### Results for crystals of space group P4/mmm: formation energy and minimum optical phonon frequency

Calculations with PET-MAD-S 1.6+D3(BJ) in UPET provided the formation energy and minimum optical phonon frequency of 9 crystals of space group P4/mmm, which are listed in the table below.

```
crystal     formation energy (eV/atom)  min. optical phonon at Γ (cm⁻¹)
GaAlN2                          -0.900                              236
Rb2CdCl2F2                      -2.389                               52
Rb5PF2                          -1.554                               39
Rb4SrSe2F2                      -1.810                              -47
CsKF2                           -2.902                              -49
Al2InF9                         -3.399                             -137
Rb2BaZnF6                       -3.125                             -183
Li2MgCdF6                       -2.815                             -257
CaAg2H2Cl2                      -0.490                             -676
```

The formation energy and the minimum optical phonon frequency show no clear relation in this table.

In the phonon table, negative frequencies denote imaginary modes. An imaginary mode shows that the structure is not stable in this form. These calculations leave open whether every crystal listed can be made, and several exist only on paper.